Electron affinity and minimum direct gap across films that contain oxygen

Computed with PBE (GPAW): electron affinity and minimum direct gap for 10 films that contain oxygen. Relaxation was done separately, with PBEsol.

```
crystal           crystal structure                    film  electron affinity (eV)  minimum direct gap (eV)
Li2CO3(001)                    C2/c                   8.4 Å                     1.0                    5.156
Al2O3(11-20)                    R-3                   7.2 Å                     3.6                    3.651
Si3SO5(110)                       –  11 Å, S at the surface                     3.4                    3.371
Si2N2O(010)                  Cmc2_1                  11.0 Å                     3.1                    3.343
CdSO4(100)                   Pmn2_1                  16.3 Å                     4.5                    3.321
Ga2O3(0001)                    R-3c                   4.5 Å                     3.8                    2.451
NbNO(100)                    I4_1md                   3.9 Å                     4.9                    1.997
MgZn3O4(11-20)                 P3m1                   8.1 Å                     4.2                    1.694
TiGeO4(100)                  Pmn2_1                   4.4 Å                     5.6                    0.978
Ta3In3Se4O8(001)                  –  8 Å, Se at the surface                     5.4                    0.894
```

TiGeO4(100) has the largest electron affinity (5.6 eV), Li2CO3(001) the smallest (1.0 eV). A larger minimum direct gap usually goes with a smaller electron affinity. Al2O3(11-20) and Si2N2O(010) go against this: Al2O3(11-20) has the larger minimum direct gap (3.651 eV vs 3.343 eV), yet its electron affinity is larger (3.6 eV vs 3.1 eV).